The following substitution energy, change in volume per atom and distance to the site's neighbours of 7 zinc-doped crystals were calculated with UPET at the PET-OMat-S level.

```
crystal     crystal structure                      defect  substitution energy (eV)  change in volume (%)  mean distance to neighbours (Å)
Mg4GaBi                  R-3m  Zn-doped, cell of 24 atoms                      0.23                -0.987                           3.0957
Ac4LiHgGe2               R-3m  Zn-doped, cell of 32 atoms                      0.29                -0.828                           3.3273
Al5Mo                    R-3c  Zn-doped, cell of 36 atoms                      0.40                -0.053                           2.7952
TiNiSi2                  Pmmm  Zn-doped, cell of 32 atoms                      0.84                 1.625                           2.7076
Al5GaAs3P3               P3m1  Zn-doped, cell of 48 atoms                      1.00                -0.015                           2.4234
Al2O3                     R-3  Zn-doped, cell of 40 atoms                      5.55                 2.504                           2.0753
K2NaAlF6                Fm-3m  Zn-doped, cell of 40 atoms                      7.05                 2.470                           2.0129
```

Zn-doped Ac4LiHgGe2 has the largest distance to the site's neighbours in the table (3.3273 Å), and Zn-doped K2NaAlF6 has the smallest distance to the site's neighbours (2.0129 Å). As a rule, though not strictly, the distance to the site's neighbours falls as the substitution energy rises in this table. Zn-doped Ac4LiHgGe2 and Zn-doped Mg4GaBi go against this tendency: Zn-doped Ac4LiHgGe2 has the higher substitution energy (0.29 eV against 0.23 eV), yet its distance to the site's neighbours is larger (3.3273 Å against 3.0957 Å). The mean distance to the site's neighbours is 2.3267 Å for the 4 crystals that contain aluminium and 3.0435 Å for all others. All defects are in the neutral state. Their energies refer to exchange of atoms with the pure elements.